With GPAW 26.7.0, the work function and density of states near the Fermi level were computed at the PBE level for 7 films that contain titanium, which are collected in the following table.

| crystal | crystal structure | film | work function (eV) | DOS within 0.2 eV of the Fermi level (states/eV per atom) |
|---|---|---|---|---|
| Ti3CN2(001) | Immm | 4.5 Å | 3.17 | 0.3 |
| ZrTiC2(11-20) | R-3m | 4.8 Å | 3.69 | 0.5 |
| TiNbB2(100) | Pmn2_1 | 4.6 Å | 3.92 | 0.8 |
| TiCo(110) | – | 8 Å, Ti at the surface | 4.10 | 0.8 |
| TiH2(111) | fluorite | 23.0 Å | 4.14 | 0.7 |
| Ti3Al(10-10) | – | 11 Å, Al at the surface | 4.36 | 1.1 |
| TiAlCo2(110) | – | 8 Å, Ti at the surface | 4.63 | 0.9 |

The density of states near the Fermi level ranges from 0.3 states/eV per atom for Ti3CN2(001) to 1.1 states/eV per atom for Ti3Al(10-10). Crystals with a larger work function tend to have a higher density of states near the Fermi level as well. One deviation is found for TiH2(111) and TiNbB2(100). The work function is 4.14 eV for TiH2(111) and 3.92 eV for TiNbB2(100), while the density of states near the Fermi level is 0.7 states/eV per atom and 0.8 states/eV per atom, so the density of states near the Fermi level of TiH2(111) is lower despite its larger work function.